Density, mean nearest-neighbour distance and formation energy of crystals of space group Cmmm from calculation

We report the density, mean nearest-neighbour distance and formation energy of 9 crystals of space group Cmmm. Each value was calculated with PBEsol, as implemented in GPAW.

| crystal | density (g/cm³) | mean nearest-neighbour distance (Å) | formation energy (eV/atom) |
|---|---|---|---|
| Sn3CO8 | 6.465 | 1.840 | -0.958 |
| SiPbO4 | 7.660 | 1.861 | -1.628 |
| CaPt3O6 | 10.191 | 2.024 | -1.141 |
| Al6Co2Cu3Rh | 6.380 | 2.510 | -0.479 |
| In3Ni2Cu | 8.513 | 2.600 | -0.182 |
| TiAl6W | 5.407 | 2.680 | -0.293 |
| TiAuPd | 12.349 | 2.716 | -0.595 |
| TaAl2 | 8.191 | 2.724 | -0.220 |
| CdSn2Pb3Te6 | 7.657 | 3.088 | -0.308 |

Values of the formation energy lie between -1.628 eV/atom, for SiPbO4, and -0.182 eV/atom, for In3Ni2Cu. The formation energy mostly increases together with the mean nearest-neighbour distance.

Compared with In3Ni2Cu, CdSn2Pb3Te6 has a larger mean nearest-neighbour distance (3.088 Å against 2.600 Å) but a lower formation energy (-0.308 eV/atom against -0.182 eV/atom), contrary to the trend. The mean formation energy is -1.242 eV/atom among the 3 crystals that contain oxygen and -0.346 eV/atom among the rest.